## Calculated distance to the site's neighbours, density of states near the Fermi level and change in volume per atom of point defects in crystals that contain carbon

The table that follows reports the distance to the site's neighbours, density of states near the Fermi level and change in volume per atom of 16 point defects in crystals that contain carbon, each calculated with PBEsol in VASP.

```json
[
  {"crystal": "Zr2InC", "crystal structure": "P6_3/mmc", "defect": "Sn-doped, cell of 32 atoms", "mean distance to neighbours (Å)": 3.2374, "DOS within 0.4 eV of the Fermi level (states/eV per atom)": 0.310, "change in volume (%)": -0.2},
  {"crystal": "Hf6CN5", "crystal structure": "P2/m", "defect": "8.33% Sb", "mean distance to neighbours (Å)": 2.3596, "DOS within 0.4 eV of the Fermi level (states/eV per atom)": 0.267, "change in volume (%)": 2.4},
  {"crystal": "Ti4WC5", "crystal structure": "R-3m", "defect": "6.67% P", "mean distance to neighbours (Å)": 2.3157, "DOS within 0.4 eV of the Fermi level (states/eV per atom)": 0.284, "change in volume (%)": 3.0},
  {"crystal": "ScTaC2", "crystal structure": "Pmmn", "defect": "12.5% B", "mean distance to neighbours (Å)": 2.3020, "DOS within 0.4 eV of the Fermi level (states/eV per atom)": 0.227, "change in volume (%)": 1.3},
  {"crystal": "Hf6CN3", "crystal structure": "Pm", "defect": "16.7% Zr", "mean distance to neighbours (Å)": 2.2753, "DOS within 0.4 eV of the Fermi level (states/eV per atom)": 0.475, "change in volume (%)": 0.8},
  {"crystal": "HfTaC2", "crystal structure": "Cm", "defect": "8.33% N", "mean distance to neighbours (Å)": 2.2636, "DOS within 0.4 eV of the Fermi level (states/eV per atom)": 0.267, "change in volume (%)": -0.4},
  {"crystal": "Ti7CN6", "crystal structure": "R-3m", "defect": "14.3% Zr", "mean distance to neighbours (Å)": 2.2512, "DOS within 0.4 eV of the Fermi level (states/eV per atom)": 0.378, "change in volume (%)": 4.1},
  {"crystal": "HfTiCN", "crystal structure": "R3m", "defect": "25% Zr", "mean distance to neighbours (Å)": 2.2458, "DOS within 0.4 eV of the Fermi level (states/eV per atom)": 0.278, "change in volume (%)": 0.4},
  {"crystal": "Hf2HC", "crystal structure": "R-3m", "defect": "O-doped, cell of 28 atoms", "mean distance to neighbours (Å)": 2.2409, "DOS within 0.4 eV of the Fermi level (states/eV per atom)": 0.431, "change in volume (%)": -1.0},
  {"crystal": "Hf2Ti2CN3", "crystal structure": "R3m", "defect": "12.5% Zr", "mean distance to neighbours (Å)": 2.2392, "DOS within 0.4 eV of the Fermi level (states/eV per atom)": 0.337, "change in volume (%)": 0.2},
  {"crystal": "NbSi3C4", "crystal structure": "P3m1", "defect": "Y-doped, cell of 32 atoms", "mean distance to neighbours (Å)": 2.2391, "DOS within 0.4 eV of the Fermi level (states/eV per atom)": 0.204, "change in volume (%)": 2.0},
  {"crystal": "Hf2CN", "crystal structure": "R-3m", "defect": "12.5% Ti", "mean distance to neighbours (Å)": 2.2378, "DOS within 0.4 eV of the Fermi level (states/eV per atom)": 0.245, "change in volume (%)": -2.0},
  {"crystal": "Ta4CN", "crystal structure": "P-3m1", "defect": "Nb-doped, cell of 24 atoms", "mean distance to neighbours (Å)": 2.1810, "DOS within 0.4 eV of the Fermi level (states/eV per atom)": 0.356, "change in volume (%)": 0.1},
  {"crystal": "TiMoC", "crystal structure": "I-4m2", "defect": "25% N", "mean distance to neighbours (Å)": 2.0583, "DOS within 0.4 eV of the Fermi level (states/eV per atom)": 0.655, "change in volume (%)": -1.2},
  {"crystal": "TaSiC2", "crystal structure": "P3m1", "defect": "11.1% Al", "mean distance to neighbours (Å)": 2.0438, "DOS within 0.4 eV of the Fermi level (states/eV per atom)": 0.290, "change in volume (%)": 0.9},
  {"crystal": "Si5GeC4", "crystal structure": "Cm", "defect": "12.5% N", "mean distance to neighbours (Å)": 1.9261, "DOS within 0.4 eV of the Fermi level (states/eV per atom)": 0.142, "change in volume (%)": -0.8}
]
```

Within this table, the change in volume per atom and the density of states near the Fermi level show no clear relation to each other. The density of states near the Fermi level ranges from 0.142 states/eV per atom for Si5GeC4 with 12.5% N up to 0.655 states/eV per atom for TiMoC with 25% N. The 3 crystals that contain silicon have a mean density of states near the Fermi level of 0.212 states/eV per atom, while the others average 0.347 states/eV per atom.